## Calculated density and maximum atomic spin moment for crystals of space group P-3m1 that contain tellurium

For 13 crystals of space group P-3m1 that contain tellurium, the density and maximum atomic spin moment were calculated with PBEsol using VASP 6.6.1, and the results are given below.

```
crystal     density (g/cm³)  max. spin moment of an atom (μB)
Sr2TiVTe6             5.991                               1.2
VPtTe4                8.420                               1.7
Pr2TeO2               7.322                               1.9
Sr2TiCrTe6            5.976                               2.6
MnHgTe2               8.257                               2.7
Nd2TeO2               7.413                               2.9
Nd2TeS2               5.957                               2.9
CrAgTe2               7.566                               3.1
CrCoTe2               7.945                               3.2
Mn3FeTe4              7.678                               3.5
MnCrTe2               7.171                               3.6
Mn2ZnTe3              7.006                               3.8
MgMnTe2               5.649                               4.2
```

Of all entries, the density of VPtTe4 was highest (8.420 g/cm³), and that of MgMnTe2 was lowest (5.649 g/cm³). Comparing maximum atomic spin moment with density for these crystals gave no clear tendency in either direction.